### Calculated band gap and volume per atom for crystals that contain phosphorus

Let us work through a set of 11 crystals that contain phosphorus. Their band gap and volume per atom were calculated with VASP at the r2SCAN level and are listed below.

```
crystal,structure,band gap (eV),volume per atom (Å³)
In3Sb2P,Pmm2,0.0,31.834
IrGeP,Pmn2_1,0.2,15.939
AlGa3Sb2P2,Amm2,0.6,24.403
B5SbAs2P2,R3m,0.6,13.724
CdGeAsP,Cc,0.6,23.828
Al3P2N,Imm2,0.7,16.460
Ga5InAs5P,P1,0.8,23.180
Be2SiGeP4,I-4,1.1,17.060
Al2GaInP4,Amm2,1.7,21.646
Zn2PHSe5,P-1,2.1,25.381
NaScPBr,R3m,2.4,23.340
```

The largest volume per atom in the table belongs to In3Sb2P (31.834 Å³). The smallest belongs to B5SbAs2P2 (13.724 Å³). Plotting volume per atom against band gap for this table would show a scatter without a clear trend. Among the crystals, 3 contain indium. Their volume per atom averages 25.553 Å³, and that of the other crystals averages 20.017 Å³.